### Crystals that contain tungsten: density and volume per atom

Below are the density and volume per atom of 11 crystals that contain tungsten. They were calculated, not measured. The method was PBEsol, and the program was VASP. The mean atomic mass was taken from the formula. The calculations do not affect it.

\begin{tabular}{lrrr}
\hline
crystal & density (g/cm³) & mean atomic mass (u) & volume per atom (Å³) \\
\hline
NbWSi3C5 (P3m1) & 6.087 & 42.1 & 11.487 \\
HfWO4 (Pnc2) & 10.147 & 71.1 & 11.628 \\
TaW2Mo2C5 (P-6m2) & 12.724 & 80.1 & 10.448 \\
InWN2 (P6\_3/mmc) & 11.077 & 81.7 & 12.243 \\
Ti2CoW (P4/mmm) & 9.955 & 84.6 & 14.116 \\
TaW2Si3 (Cm) & 11.932 & 105.5 & 14.680 \\
WSb2 (C2/m) & 11.238 & 142.5 & 21.049 \\
Nb2W3 (I4/mmm) & 15.011 & 147.5 & 16.313 \\
NbW7 (P-4m2) & 17.726 & 172.5 & 16.157 \\
Re3W (Pmma) & 20.587 & 185.6 & 14.972 \\
Re3W (P-6m2) & 20.661 & 185.6 & 14.918 \\
\hline
\end{tabular}

Crystals with a higher mean atomic mass mostly have a larger volume per atom as well. Compare Re3W (P-6m2) with WSb2. Re3W (P-6m2) has the higher mean atomic mass of the two, 185.6 u against 142.5 u. Its volume per atom is still smaller, 14.918 Å³ against 21.049 Å³. This pair is an exception.

A further counterexample is Re3W (Pmma) compared with Nb2W3. The mean atomic mass of Re3W (Pmma) is 185.6 u. The mean atomic mass of Nb2W3 is 147.5 u. Even so, the volume per atom of Re3W (Pmma) is smaller: 14.972 Å³ for Re3W (Pmma) against 16.313 Å³ for Nb2W3. WSb2 has the largest volume per atom of the table, 21.049 Å³. TaW2Mo2C5 has the smallest, 10.448 Å³.